The maximum gap near the Fermi level and maximum atomic spin moment of point defects in crystals that contain tellurium

In the following table I have gathered the maximum gap near the Fermi level and maximum atomic spin moment of 8 point defects in crystals that contain tellurium, which were obtained from HSE03 calculations carried out in VASP 6.6.1. For the structures, I used geometries that had been relaxed earlier with PBEsol.

```
crystal    crystal structure                                              defect  max. gap near the Fermi level (eV)  max. spin moment of an atom (μB)
CdTe                wurtzite  12.5% Mn, +1.6% biaxial strain in the (0001) plane                                1.35                              4.45
CrGeTe3                    –                   Sb-doped, sheet, cell of 30 atoms                                0.36                              3.33
GaAgTe2                I-42d                          Se-doped, cell of 32 atoms                                0.52                              0.31
Al2TeSe                    –                                     16.7% As, sheet                                1.25                              0.28
MgTe                wurtzite                          As-doped, cell of 36 atoms                                2.70                              0.23
Y2Te2Se                    –                   As-doped, sheet, cell of 35 atoms                                0.99                              0.15
BiSbTeSe2                  –                                      14.3% I, sheet                                1.00                              0.05
Sc2Te2Se                   –                 Se vacancy, sheet, cell of 34 atoms                                1.04                              0.00
```

Comparing the maximum atomic spin moment with the maximum gap near the Fermi level, no clear relation between the two can be seen for these crystals. The two ends of the range of maximum atomic spin moment are CdTe with 12.5% Mn, with the largest maximum atomic spin moment of 4.45 μB, and the Se vacancy in Sc2Te2Se, with the smallest maximum atomic spin moment of 0.00 μB.